## Results for crystals of space group Amm2: band gap, effective electron mass and formation energy

For 12 crystals of space group Amm2, the band gap, effective electron mass and formation energy were calculated with PBE using Quantum ESPRESSO, and the results are collected in the table below. No calculation was needed for the mean atomic mass, which is obtained from the formula.

| crystal | band gap (eV) | mean atomic mass (u) | electron mass (mₑ) | formation energy (eV/atom) |
|---|---|---|---|---|
| Ba3Ti2SnO9 | 2.360 | 51 | 2.42 | -2.7753 |
| Ta2NbVO10 | 1.890 | 48 | 1.30 | -2.5955 |
| ZrHf2SiO8 | 3.609 | 50 | 1.07 | -3.0670 |
| Sr2ZrHfO6 | 3.592 | 54 | 0.60 | -3.2604 |
| RbLiTa2O6 | 2.562 | 55 | 0.52 | -2.5908 |
| NaLiTa2O6 | 2.619 | 49 | 0.49 | -2.6251 |
| KLiTa2O6 | 2.521 | 50 | 0.49 | -2.6379 |
| Cd2SeSO8 | 2.092 | 39 | 0.41 | -1.0942 |
| K4Ag2SbAs | 1.133 | 71 | 0.28 | -0.4093 |
| Cs2Pb2Br3Cl3 | 2.050 | 103 | 0.26 | -1.4988 |
| Mg2Cd2Te3Se | 1.115 | 92 | 0.12 | -0.7151 |
| KMg2Zn2AsO3 | 0.484 | 38 | 0.07 | -1.3362 |

The effective electron mass ranges from 0.07 mₑ for KMg2Zn2AsO3 to 2.42 mₑ for Ba3Ti2SnO9. The formation energy and the effective electron mass broadly move in opposite directions. A crystal with a higher formation energy will usually have a smaller effective electron mass, though not always. Compare K4Ag2SbAs with KMg2Zn2AsO3: K4Ag2SbAs has the higher formation energy (-0.4093 eV/atom against -1.3362 eV/atom) but the larger effective electron mass (0.28 mₑ against 0.07 mₑ). The mean effective electron mass is 0.82 mₑ among the 9 crystals that contain oxygen and 0.22 mₑ among the remainder. Band gaps calculated with PBE are usually smaller than measured ones.